# Computed net spin moment per atom, degree of spin polarisation near the Fermi level and density of states near the Fermi level across crystals of space group Pmm2 that contain palladium

Here we look at 12 crystals of space group Pmm2 that contain palladium. Their net spin moment per atom, degree of spin polarisation near the Fermi level and density of states near the Fermi level were calculated in SIESTA with PBEsol, and the table below shows the results. The mean atomic mass is included for comparison. It follows from the formula rather than from any calculation.

```
crystal      mean atomic mass (u)  net moment per atom (μB)  degree of spin polarisation (%)  DOS within 0.2 eV of the Fermi level (states/eV per atom)
Co3Ni2Pd3                      77                     0.971                               77                                                      1.225
FeCo2Pd3                       82                     1.256                               74                                                      0.996
CoNiPd2                        83                     0.809                               73                                                      1.039
Co3NiPdPt                      89                     1.141                               73                                                      1.180
FeCo2Pd                        70                     1.595                               70                                                      0.926
FeNi2Pd                        70                     1.165                               61                                                      0.728
Fe2Co2Ni3Pd                    64                     1.392                               58                                                      0.731
Fe4Ni2PdPt                     80                     1.639                               54                                                      0.731
Fe3NiPdPt                      88                     1.648                               46                                                      0.576
CoAu2Pd3Sn2                   126                     0.188                               41                                                      0.713
Mn3NiPdPt                      88                     2.195                               40                                                      0.506
Mn2FePd4Pt                     98                     1.548                               35                                                      0.769
```

Of all the crystals here, Co3Ni2Pd3 has the highest degree of spin polarisation near the Fermi level (77 %), while Mn2FePd4Pt has the lowest (35 %). If you plot the degree of spin polarisation near the Fermi level against the density of states near the Fermi level, most points follow a rising trend, so a higher density of states near the Fermi level usually means a higher degree of spin polarisation near the Fermi level.

Not every pair follows the trend. Compare Mn2FePd4Pt and FeNi2Pd: the density of states near the Fermi level is 0.769 states/eV per atom for Mn2FePd4Pt and 0.728 states/eV per atom for FeNi2Pd, while the degree of spin polarisation near the Fermi level is 35 % and 61 %, so here the degree of spin polarisation near the Fermi level is lower for the crystal whose density of states near the Fermi level is higher. Averaged over the 7 crystals that contain cobalt, the degree of spin polarisation near the Fermi level comes to 67 %, compared with 47 % for the rest of the table.

These results do not establish that every crystal listed can be made, and some of them exist only on paper.